Computed values for crystals of space group Pmmm: degree of spin polarisation near the Fermi level, net spin moment per atom, density and formation energy

The table lists the degree of spin polarisation near the Fermi level, net spin moment per atom, density and formation energy of 7 crystals of space group Pmmm. The values were calculated with PBE in VASP.

| crystal | degree of spin polarisation (%) | net moment per atom (μB) | density (g/cm³) | formation energy (eV/atom) |
|---|---|---|---|---|
| Mn7Co | 7.96 | 0.090 | 8.145 | 0.00 |
| MnNiPdPt | 8.59 | 1.213 | 12.398 | -0.24 |
| Mn2Al4NiAg | 17.95 | 0.497 | 5.839 | -0.29 |
| Fe3Mo3Ge2 | 30.42 | 0.751 | 8.992 | 0.05 |
| ZnFeNi2 | 52.28 | 0.899 | 8.410 | -0.12 |
| Fe2Co3Au3 | 65.42 | 1.363 | 13.153 | 0.14 |
| Fe2Co3Pd3 | 66.22 | 1.506 | 9.726 | 0.00 |

Crystals with a larger net spin moment per atom mostly have a higher density as well. The tendency does not hold for Mn2Al4NiAg and Mn7Co. The net spin moment per atom of Mn2Al4NiAg is larger: 0.497 μB against 0.090 μB. But its density is lower: 5.839 g/cm³ against 8.145 g/cm³.